### Crystals of space group R-3m, calculated density and volume per atom

Entries: 8 crystals of space group R-3m. For each, density and volume per atom as calculated with MACE-MPA-0 (MACE).

```
crystal     density (g/cm³)  volume per atom (Å³)
Rb2LiLuCl6            3.257                  28.8
NaScO2                3.415                  12.1
RbLaS2                3.826                  31.3
TiCuS2                4.027                  18.1
Zn2Al3GaO8            4.840                  10.0
LiLuO2                7.627                  11.6
Pb4TeSe3              7.872                  31.5
V2Ir3Ru3             14.514                  14.0
```

Pb4TeSe3 has the largest volume per atom in the table, 31.5 Å³. Zn2Al3GaO8 has the smallest, 10.0 Å³. In this set, density does not follow volume per atom in any clear way. Density depends only on the mean atomic mass and the volume per atom: mass in u divided by volume in Å³, then multiplied by 1.6605 to convert to g/cm³. Averaged over the 3 crystals that contain oxygen, the volume per atom is 11.2 Å³. Over the rest it is 24.7 Å³.